Data brief: transverse speed of sound and Poisson's ratio of crystals of three elements

This brief records the transverse speed of sound and Poisson's ratio calculated for 10 crystals of three elements. All values came from rVV10 calculations run in VASP.

```
crystal	structure	transverse speed of sound (km/s)	Poisson's ratio
HfPbO3	cubic perovskite	3.0	0.277
GeSnTe2	P4/mmm	2.3	0.213
PbZrO3	cubic perovskite	3.2	0.286
SnPbO3	cubic perovskite	3.1	0.269
BaTiO3	cubic perovskite	4.3	0.236
GeSnSe2	P4/mmm	2.4	0.238
BaSiO3	cubic perovskite	4.3	0.228
PdSeS	P2_1/c	1.9	0.300
Mg3BN3	P4/mmm	4.5	0.296
GeSnS2	P4/mmm	2.7	0.260
```

PdSeS had the highest Poisson's ratio, at 0.300, and GeSnTe2 the lowest, at 0.213. The transverse speed of sound and the Poisson's ratio showed no evident connection across these crystals.